Comparison of elastic constant C13, minimum direct gap and elastic constant C12 across crystals of space group I-4m2

Calculations with r2SCAN+rVV10 in VASP were carried out for 7 crystals of space group I-4m2, and the resulting elastic constant C13, minimum direct gap and elastic constant C12 are tabulated below.

| crystal | C13 (GPa) | minimum direct gap (eV) | C12 (GPa) |
|---|---|---|---|
| Al3As2P | 62 | 2.131 | 32.3 |
| ZrSiO4 | 161 | 3.801 | 132.8 |
| Ga3As2P | 55 | 1.415 | 29.1 |
| Al3SbAs2 | 52 | 1.575 | 28.7 |
| In3As2P | 50 | 0.406 | 28.5 |
| ZrGeO4 | 151 | 3.979 | 114.1 |
| ZrHfO4 | 149 | 4.849 | 109.9 |

As a rule, though not without exceptions, the elastic constant C12 is higher for those crystals whose minimum direct gap is larger. An exception to this is found in ZrHfO4 and ZrSiO4. The minimum direct gap of ZrHfO4 is larger (4.849 eV against 3.801 eV), yet its elastic constant C12 is lower, at 109.9 GPa compared with 132.8 GPa. For the 3 crystals that contain oxygen, the minimum direct gap averages 4.210 eV. The remaining crystals average 1.382 eV.